Table 1 gives calculated values of net spin moments per atom for 8 crystals that contain fluorine. The calculations used HSE03 and were run in VASP 6.6.1. The atomic positions and cell shapes had been optimised with r2SCAN in advance. The mean atomic mass is included for reference. It is obtained from the formula rather than computed.

| crystal | mean atomic mass (u) | net moment per atom (μB) |
|---|---|---|
| VCuBr2F (P2/m) | 58.7 | 0.60 |
| Cs4MnNi3F12 (R-3m) | 49.5 | 0.55 |
| Cs4Ni3HgF12 (R-3m) | 56.8 | 0.30 |
| Cs4CdNi3F12 (R-3m) | 52.4 | 0.30 |
| K2RhF6 (P-3m1) | 32.8 | 0.11 |
| K2IrF6 (P-3m1) | 42.7 | 0.11 |
| KCoF3 (P4/mmm) | 31.0 | 0.00 |
| FeSbO2F2 (C2/c) | 41.3 | 0.00 |

The mean net spin moment per atom is 0.07 μB over the 3 crystals that contain potassium. Over all other crystals it is 0.35 μB. Crystals with a larger net spin moment per atom tend to have a higher mean atomic mass. Cs4MnNi3F12 runs against this tendency when compared with Cs4Ni3HgF12. Its net spin moment per atom is larger, with 0.55 μB as opposed to 0.30 μB. Its mean atomic mass, however, is lower, with 49.5 u as opposed to 56.8 u.